# Table of linear thermal expansion coefficient at 300 K and Young's modulus for crystals that contain sulfur

VASP was used with PBEsol to calculate the linear thermal expansion coefficient at 300 K and Young's modulus of the 12 crystals that contain sulfur tabulated below. Mean atomic mass depends only on the formula, so it is listed as given rather than computed.

```
crystal           mean atomic mass (u)  linear thermal expansion at 300 K (×10⁻⁶/K)  Young's modulus (GPa)
OsAsS (P2_1/c)                    99.1                                          5.4                    305
Y4Se3S (Pm-3m)                    78.1                                         13.0                     99
CaPbS2 (P4/mmm)                   77.8                                         14.7                     86
La2TeS (P4/mmm)                  109.4                                         12.7                     84
SnPbSeS (R3m)                    109.2                                         20.3                     81
BeHgS2 (R3m)                      68.4                                          6.5                     76
LaPbS2 (P4/mmm)                  102.6                                         14.7                     66
NaLaS2 (R-3m)                     56.5                                         18.7                     62
YPb3S4 (Pm-3m)                   104.8                                         19.5                     58
LaPb3S4 (Pm-3m)                  111.1                                         16.7                     46
K4Li4SeS3 (I4mm)                  29.9                                         27.2                     45
Na8SeS3 (Pm-3m)                   29.9                                         25.2                     44
```

Across the set, Young's modulus ranges from 44 GPa for Na8SeS3 to 305 GPa for OsAsS. As a rule, though not without exception, a higher Young's modulus is accompanied by a smaller linear thermal expansion coefficient at 300 K in this set. One counter-example is CaPbS2, whose Young's modulus of 86 GPa is higher than the 76 GPa of BeHgS2. Even so, its linear thermal expansion coefficient at 300 K is larger, at 14.7 ×10⁻⁶/K compared with 6.5 ×10⁻⁶/K.